**Calculated formation energy, elastic constant C12 and volume per atom of crystals of space group P4/mmm**

For 8 crystals of space group P4/mmm, the table lists the formation energy, elastic constant C12 and volume per atom as computed with MACE-MPA-0. I ran all calculations in MACE.

| crystal | formation energy (eV/atom) | C12 (GPa) | volume per atom (Å³) |
|---|---|---|---|
| TaAlPt2 | -0.81 | 177.61 | 15.25 |
| TiVSi2 | -0.23 | 149.96 | 15.01 |
| CsHf2InO6 | -2.58 | 122.16 | 14.52 |
| Ru2Pb2O5 | -0.91 | 131.64 | 13.93 |
| AlCoCu2 | -0.01 | 153.78 | 12.12 |
| GaNi5P | -0.42 | 138.92 | 11.67 |
| Mg2ZnCdO4 | -1.96 | 110.35 | 11.03 |
| MgHfAl2O6 | -2.79 | 118.81 | 9.71 |

A higher elastic constant C12 mostly goes along with a higher formation energy in this set. An exception: TaAlPt2 has a higher elastic constant C12 than TiVSi2 (177.61 GPa against 149.96 GPa), yet its formation energy of -0.81 eV/atom is lower than the -0.23 eV/atom of TiVSi2.